Computed density, band gap and effective electron mass for a set of crystals that contain tellurium

Here you find 16 crystals that contain tellurium with their density, band gap and effective electron mass, each calculated with PBE in GPAW 26.7.0.

```
crystal             density (g/cm³)  band gap (eV)  electron mass (mₑ)
ZnCd2Te2Se (P3m1)              5.49            0.4                0.06
Cd6TeSe2S3 (P31m)              5.10            0.5                0.08
Zn4TeSe3 (P-43m)               5.21            1.0                0.09
Zn3Te2S (Cm)                   5.15            0.6                0.10
Ga2CdTe4 (I-4)                 5.40            1.1                0.11
Zn2TeS (P-4m2)                 4.92            0.9                0.12
Ge5Te3SeS (Cm)                 5.54            0.6                0.19
NaAuTe4 (P2/c)                 5.95            0.4                0.34
LiCuAgTeS3I (P1)               4.42            1.0                0.40
Ba2Sr2TeSe3 (P4mm)             4.67            1.9                0.40
ScBiSb2Te4Se2 (Pm)             5.84            0.7                0.41
BaTeO4 (I4_1/a)                5.15            2.7                0.51
NaLaTeSe (R3m)                 4.78            1.7                0.60
Si2Te3S (C2)                   4.03            1.2                0.72
TaAg3Te2S2 (Cmm2)              5.52            1.4                1.02
BaMgTe2O7 (Ama2)               5.43            2.0                1.15
```

The effective electron mass is largest for BaMgTe2O7, at 1.15 mₑ, and smallest for ZnCd2Te2Se, at 0.06 mₑ. In general, a larger effective electron mass goes with a larger band gap in this table. Compare NaAuTe4 and Zn4TeSe3: the effective electron mass is 0.34 mₑ for NaAuTe4 and 0.09 mₑ for Zn4TeSe3, while the band gap is 0.4 eV and 1.0 eV. So NaAuTe4 has the larger effective electron mass but a smaller band gap. You find a further exception in ScBiSb2Te4Se2 and Ga2CdTe4. Although ScBiSb2Te4Se2 has the larger effective electron mass, 0.41 mₑ compared with 0.11 mₑ for Ga2CdTe4, its band gap of 0.7 eV is smaller than the 1.1 eV of Ga2CdTe4. Split the table into the 4 crystals that contain zinc and the rest. The mean effective electron mass is 0.09 mₑ in the first group and 0.49 mₑ in the second.